This entry holds the estimated Vickers hardness and longitudinal speed of sound of 13 crystals of space group P3m1 that contain nitrogen, as calculated with SevenNet-l3i5 in SevenNet.

| crystal | estimated Vickers hardness (GPa) | longitudinal speed of sound (km/s) |
|---|---|---|
| Al2GaB3N6 | 10.06 | 8.9 |
| GaAlN2 | 15.60 | 8.3 |
| AlGa4InN6 | 12.65 | 6.9 |
| InAlN2 | 10.45 | 6.7 |
| AlGa3In2N6 | 10.79 | 6.5 |
| Al2Ga4P3N3 | 6.10 | 6.0 |
| AlIn3N4 | 8.72 | 6.0 |
| GaInN2 | 9.66 | 6.0 |
| GaIn3N4 | 8.38 | 5.6 |
| Ga3AsPN | 4.73 | 4.9 |
| In3AsN2 | 3.81 | 4.4 |
| GaInAsN | 3.67 | 4.1 |
| Ga2InAs2N | 1.79 | 3.8 |

The highest longitudinal speed of sound in the table belongs to Al2GaB3N6 (8.9 km/s), the lowest to Ga2InAs2N (3.8 km/s). There is a tendency for longitudinal speed of sound and estimated Vickers hardness to go up together, with some exceptions. Al2GaB3N6 and AlGa4InN6 go against this tendency. Al2GaB3N6 has the higher longitudinal speed of sound (8.9 km/s against 6.9 km/s), yet its estimated Vickers hardness is lower (10.06 GPa against 12.65 GPa). Averaged over the 4 crystals that contain arsenic, the longitudinal speed of sound is 4.3 km/s. For the rest it is 6.8 km/s.